The following table holds the density, elastic constant C12 and lattice parameter c of 6 crystals with the rutile structure. The values come from calculations in UPET with PET-OMat-S. The calculations do not determine the mean atomic mass, which the formula gives.

| crystal | density (g/cm³) | mean atomic mass (u) | C12 (GPa) | c (Å) |
|---|---|---|---|---|
| MgH2 | 1.43 | 9 | 34.2 | 3.018 |
| TiO2 | 4.13 | 27 | 168.8 | 2.967 |
| ZrO2 | 5.21 | 41 | 175.4 | 3.265 |
| NbO2 | 5.63 | 42 | 232.9 | 2.951 |
| RuO2 | 6.94 | 44 | 226.6 | 3.139 |
| HfO2 | 9.18 | 70 | 188.6 | 3.223 |

Ordering the crystals by elastic constant C12 shows that the density is generally higher where the elastic constant C12 is higher. Compared with HfO2, NbO2 has a higher elastic constant C12 (232.9 GPa against 188.6 GPa) but a density that is lower (5.63 g/cm³ against 9.18 g/cm³). This pair runs against the tendency.